For 8 films that contain tantalum, the density of states near the Fermi level and work function were calculated with revPBE using SIESTA 5.4.2. The results are given below. Structural relaxation preceded these calculations and was carried out with PBEsol.

\begin{tabular}{lrrrr}
\hline
crystal & crystal structure & film & DOS within 0.2 eV of the Fermi level (states/eV per atom) & work function (eV) \\
\hline
TaWMo2Si8(010) & Cmm2 & 3.9 Å & 1.073 & 4.3 \\
HfTa2C3(10-10) & P-3m1 & 5.5 Å & 0.506 & 4.1 \\
Ta3W2N5(10-10) & – & 8 Å, W at the surface & 0.753 & 4.1 \\
Ta2AsP(11-20) & P-6m2 & 5.0 Å & 0.531 & 4.2 \\
TaWMo(100) & Fmm2 & 6.4 Å & 1.310 & 3.3 \\
Ta2NbC3(10-10) & P-3m1 & 8.2 Å & 0.338 & 3.8 \\
Ta2NbV2C5(001) & Immm & 23.0 Å & 0.519 & 3.6 \\
Ta2BP(11-20) & R-3m & 6.7 Å & 0.497 & 4.2 \\
\hline
\end{tabular}

The highest density of states near the Fermi level in the table belongs to TaWMo(100), at 1.310 states/eV per atom. The lowest density of states near the Fermi level belongs to Ta2NbC3(10-10), at 0.338 states/eV per atom. The density of states near the Fermi level and the work function show no clear relation in this table. The mean density of states near the Fermi level is 1.045 states/eV per atom among the 3 crystals that contain tungsten and 0.478 states/eV per atom among the others.